Computed values of volume per atom and density in crystals of space group P4/mmm

The unnamed code was used with PBE to calculate volume per atom and density. The calculations cover 10 crystals of space group P4/mmm. The table below gives the results. The chemical formula alone gives the mean atomic mass. It is listed for reference, not as a calculated result.

\begin{tabular}{lrrr}
\hline
crystal & volume per atom (Å³) & density (g/cm³) & mean atomic mass (u) \\
\hline
Ca3H2C & 16.74 & 2.22 & 22.4 \\
AlO2 & 9.28 & 3.52 & 19.7 \\
Cs2CdSi & 46.34 & 3.64 & 101.6 \\
MgTlSe & 29.40 & 5.79 & 102.6 \\
InPtB4 & 15.41 & 6.34 & 58.9 \\
Al5Co3Ru2 & 12.47 & 6.84 & 51.4 \\
TaAs & 20.48 & 10.37 & 127.9 \\
AlRu5 & 13.87 & 10.62 & 88.7 \\
VTl & 18.51 & 11.45 & 127.7 \\
NbIr & 16.08 & 14.72 & 142.6 \\
\hline
\end{tabular}

The density ranges from 2.22 g/cm³ for Ca3H2C to 14.72 g/cm³ for NbIr. The mean atomic mass and the density mostly rise together. Where the mean atomic mass is higher, the density is usually higher too. Cs2CdSi and Al5Co3Ru2 are an example of an exception. Although the mean atomic mass of Cs2CdSi is higher, at 101.6 u against 51.4 u, its density is lower, at 3.64 g/cm³ against 6.84 g/cm³. More room per atom explains why Cs2CdSi is less dense than Al5Co3Ru2. The volume per atom is 46.34 Å³ for Cs2CdSi and 12.47 Å³ for Al5Co3Ru2. This outweighs the heavier atoms of Cs2CdSi. The comparison of MgTlSe with AlRu5 gives another exception. MgTlSe reaches the higher mean atomic mass of the two, with 102.6 u for MgTlSe and 88.7 u for AlRu5. For density, the value of MgTlSe is lower, with 5.79 g/cm³ for MgTlSe and 10.62 g/cm³ for AlRu5. Although the atoms of MgTlSe are heavier than those of AlRu5, MgTlSe has the lower density. This follows from the larger room its atoms occupy, with a volume per atom of 29.40 Å³ against 13.87 Å³.